LDA calculations in VASP give the work function and maximum atomic spin moment of the 11 films that contain nickel listed here. These calculations use structures previously relaxed with PBE.

```
crystal,crystal structure,film,work function (eV),max. spin moment of an atom (μB)
MnNiGe(11-20),P6_3/mmc,8.2 Å,4.988,3.00
FeNi(001),–,"9 Å, Fe at the surface",4.626,2.88
Fe2NiRu(110),P4/mmm,8.4 Å,5.091,2.77
Fe5Ni7Ru2(001),–,"9 Å, Ru at the surface",4.837,2.62
FeCoNi2B2(110),Fmm2,7.3 Å,4.977,2.51
Fe4Ni3Ru2(10-10),–,"10 Å, Ru at the surface",5.115,2.47
Ni2PdPt(100),–,"9 Å, Pd at the surface",5.461,0.80
NiPt(100),–,"9 Å, Pt at the surface",5.828,0.77
Ni3Pt(111),Cu3Au type,6.3 Å,5.576,0.77
Ni3Pd(111),Cu3Au type,8.4 Å,5.432,0.69
Ni2CuPt(100),–,"9 Å, Cu at the surface",5.222,0.62
```

The maximum atomic spin moment is largest for MnNiGe(11-20) and smallest for Ni2CuPt(100), at 3.00 μB and 0.62 μB. Crystals with a larger work function mostly have a smaller maximum atomic spin moment. NiPt(100) and Ni2CuPt(100) run against this: NiPt(100) has the larger work function (5.828 eV against 5.222 eV), yet its maximum atomic spin moment is larger (0.77 μB against 0.62 μB). One more counterexample is given by MnNiGe(11-20) and Fe5Ni7Ru2(001). The work function of MnNiGe(11-20), 4.988 eV, is larger than the 4.837 eV of Fe5Ni7Ru2(001), yet the maximum atomic spin moment of MnNiGe(11-20), 3.00 μB, is larger than the 2.62 μB of Fe5Ni7Ru2(001). The mean maximum atomic spin moment is 0.74 μB among the 4 crystals that contain platinum and 2.42 μB among the rest.